Calculated net spin moment per atom and mean nearest-neighbour distance of crystals that contain rhenium

We compute the net spin moment per atom and mean nearest-neighbour distance of 9 crystals that contain rhenium with PBE+D3(BJ), using GPAW, and collect the results in the table below. Unlike the other columns, the mean atomic mass is not a calculated result. It follows from the formula alone.

| crystal | net moment per atom (μB) | mean nearest-neighbour distance (Å) | mean atomic mass (u) |
|---|---|---|---|
| ReW2MoSe8 (P-6m2) | 0.0 | 2.53 | 106.8 |
| NbReSe3S (P3m1) | 0.0 | 2.51 | 91.3 |
| ReMo3SeS7 (P3m1) | 0.0 | 2.41 | 64.8 |
| Ti2ReWS8 (P-6m2) | 0.0 | 2.41 | 60.2 |
| ReWTe2Se2 (P-6m2) | 0.0 | 2.62 | 130.5 |
| TaReS4 (P-6m2) | 0.0 | 2.43 | 82.6 |
| ReMoTeS3 (P3m1) | 0.1 | 2.45 | 84.3 |
| ReMoSe2S2 (P-6m2) | 0.1 | 2.47 | 84.0 |
| VReTeS3 (P3m1) | 0.1 | 2.42 | 76.8 |

A larger mean nearest-neighbour distance mostly goes with a higher mean atomic mass in this set. ReMoSe2S2 and ReMoTeS3 illustrate a departure: the mean nearest-neighbour distance is 2.47 Å for ReMoSe2S2 and 2.45 Å for ReMoTeS3, but the mean atomic mass of ReMoSe2S2 (84.0 u) is lower than that of ReMoTeS3 (84.3 u).

Calculations of this kind leave open whether each of these crystals can be synthesised. Some of them exist only as computed structures.